Crystals of space group C2/m: density, formation energy and band gap

The table below lists the density, formation energy and band gap of 15 crystals of space group C2/m, all calculated with r2SCAN in the unnamed plane-wave code.

```
crystal,density (g/cm³),formation energy (eV/atom),band gap (eV)
TaV2MoC4,8.972,-0.448,0.00
Ta3NbSe8,7.823,-0.749,0.00
HfSnO4,7.214,-2.767,4.07
In3Sn,7.211,0.055,0.00
ZnCuO2,7.050,-1.012,0.00
ZrHfTi2O8,6.637,-3.364,2.55
Cd3Se2S,6.596,-0.682,0.29
GaInCu2O4,6.355,-1.390,0.83
HfW2SnS8,5.868,-0.831,0.00
Cd2Sb2O7,5.615,-1.365,1.54
Sr2Sb2S3O2,4.585,-1.721,1.34
Al2GaCu3S6,3.738,-0.737,1.35
Rb5KF6,3.688,-2.879,6.44
Al5Cu,3.630,-0.021,0.00
SiC,3.076,0.216,0.56
```

The band gap and the formation energy broadly run against each other here: where the first is larger, the second is usually lower. The trend breaks for SiC relative to Ta3NbSe8, where a larger band gap (0.56 eV rather than 0.00 eV) comes with a formation energy that is higher, namely 0.216 eV/atom rather than −0.749 eV/atom.